**Minimum direct gaps of crystals of three elements**

For 14 crystals of three elements we calculated the minimum direct gaps with r2SCAN, using the unnamed plane-wave code. The results are collected in the table below. The structures used here were first relaxed with rVV10. The tabulated values were then calculated on those fixed structures. The mean atomic mass in the table is not a calculated result. It follows directly from the formula.

| crystal | structure | mean atomic mass (u) | minimum direct gap (eV) |
|---|---|---|---|
| GeSnO2 | P4/nmm | 55.8 | 2.3 |
| WMo3Te8 | P-6m2 | 124.4 | 0.9 |
| W2Te3Se | P3m1 | 138.2 | 0.5 |
| GeSnSe2 | Pmn2_1 | 87.3 | 1.0 |
| B2PN | P-6m2 | 16.7 | 0.7 |
| AlB2N3 | R32 | 15.1 | 2.7 |
| GeSnTe2 | Pmn2_1 | 111.6 | 0.5 |
| AlB3P4 | Amm2 | 22.9 | 0.9 |
| AlBN2 | C2/m | 16.5 | 3.4 |
| AlB3N4 | C2/m | 14.4 | 3.2 |
| GeSnSe2 | Pmc2_1 | 87.3 | 1.2 |
| SnSeS | Cm | 76.6 | 1.1 |
| Hf3Se2S4 | P-3m1 | 91.3 | 1.7 |
| Pt3Se2S4 | P-3m1 | 96.8 | 0.7 |

The table shows an inverse tendency between mean atomic mass and minimum direct gap. A higher mean atomic mass mostly comes with a smaller minimum direct gap. Hf3Se2S4 and B2PN go against this tendency. The mean atomic mass of Hf3Se2S4 (91.3 u) is higher than that of B2PN (16.7 u), yet its minimum direct gap (1.7 eV) is larger than the minimum direct gap of B2PN (0.7 eV). Compare B2PN (mean atomic mass 16.7 u) with AlBN2 (mean atomic mass 16.5 u). The mean atomic mass is nearly the same, yet the minimum direct gap is 0.7 eV in one case and 3.4 eV in the other. The mean minimum direct gap is 2.6 eV among the 4 crystals that contain aluminium and 1.1 eV among those that do not.